## Density of states near the Fermi level, volume per atom and formation energy of crystals that contain phosphorus

The following table gathers the density of states near the Fermi level, volume per atom and formation energy of 9 crystals that contain phosphorus. All values come from calculations with WC, carried out in SIESTA.

```
crystal,DOS within 0.2 eV of the Fermi level (states/eV per atom),volume per atom (Å³),formation energy (eV/atom)
Ga2SbP (P3m1),0.05,24.66,-0.1649
AlGa3P2N2 (Cm),0.09,15.77,-0.3852
Ca2LaSiP (P4mm),0.25,31.42,-0.3764
BP (WC type),0.31,10.38,0.7448
LiCu4Bi2P (P4/mmm),0.32,20.61,0.1120
Al3Sb2As4P (Imm2),0.35,26.59,-0.0312
Ta2Cu2P3Cl3 (Amm2),0.44,17.17,-0.5245
Al2SbP (P4/mmm),0.51,20.16,-0.0266
MoP (rock salt),1.22,14.95,-0.0618
```

Of the crystals in the table, BP has the highest formation energy, 0.7448 eV/atom, and Ta2Cu2P3Cl3 the lowest, -0.5245 eV/atom. Comparing the formation energy with the density of states near the Fermi level, we find no clear pattern connecting the two for these crystals.